## Films with (010) faces that contain tin: mean nearest-neighbour distance and surface energy

I calculated the mean nearest-neighbour distance and surface energy of 17 films with (010) faces that contain tin with MACE-MPA-0, running MACE, and set out the values in the table below.

```
crystal          crystal structure    film  mean nearest-neighbour distance (Å)  surface energy (J/m²)
CdSn2Te2Se(010)             P2_1/m   8.8 Å                               2.8377                  0.110
Sn3Te2(010)                 P2_1/m   6.0 Å                               2.9123                  0.173
SnPb4S5(010)                  Immm   8.7 Å                               2.9031                  0.254
Ba2Sn(010)                    Pnma   5.5 Å                               3.5092                  0.299
Sn5Sb(010)                      Cm  12.1 Å                               3.0434                  0.317
CdAuSn8(010)                  C222   5.9 Å                               2.8885                  0.342
SrSnS3(010)                   Pnma   5.8 Å                               2.5502                  0.344
GeSn2Pb3(010)                 Imm2  13.9 Å                               2.8246                  0.389
CaSn(010)                     Cmcm   5.7 Å                               3.1717                  0.422
SrCaSn(010)                   Pnma  10.3 Å                               3.2151                  0.605
CuPtSn2(010)                  Pnnm  14.3 Å                               2.6607                  0.717
GeSnN2(010)                   Ima2   7.8 Å                               1.9330                  0.719
TiSnO4(010)                   Cmmm  13.4 Å                               1.9848                  0.720
Cd2SnO4(010)                  Pbam  10.0 Å                               2.1360                  0.803
HfZn2SnO6(010)              P2_1/c   8.0 Å                               1.9809                  1.039
CoNiCuSn(010)               P2_1/m   6.4 Å                               2.5217                  1.133
GeSn2N4(010)                P2_1/m   8.3 Å                               1.9141                  1.315
```

The surface energy ranges from 0.110 J/m² for CdSn2Te2Se(010) to 1.315 J/m² for GeSn2N4(010). By and large, mean nearest-neighbour distance and surface energy run against each other in this table. A counterexample: SrCaSn(010) (mean nearest-neighbour distance 3.2151 Å, surface energy 0.605 J/m²) and CdSn2Te2Se(010) (mean nearest-neighbour distance 2.8377 Å, surface energy 0.110 J/m²). The mean nearest-neighbour distance of SrCaSn(010) is larger, yet its surface energy is higher. I find another exception in CoNiCuSn(010) and GeSnN2(010). With a mean nearest-neighbour distance of 2.5217 Å, CoNiCuSn(010) exceeds GeSnN2(010) (1.9330 Å), but the surface energy of CoNiCuSn(010), 1.133 J/m², is higher than the 0.719 J/m² found for GeSnN2(010). The 3 crystals that contain oxygen have a mean surface energy of 0.854 J/m², the others one of 0.510 J/m². Similar mean nearest-neighbour distances do not imply similar surface energies, as GeSnN2(010) and GeSn2N4(010) show: 1.9330 Å and 1.9141 Å in mean nearest-neighbour distance, but 0.719 J/m² and 1.315 J/m² in surface energy.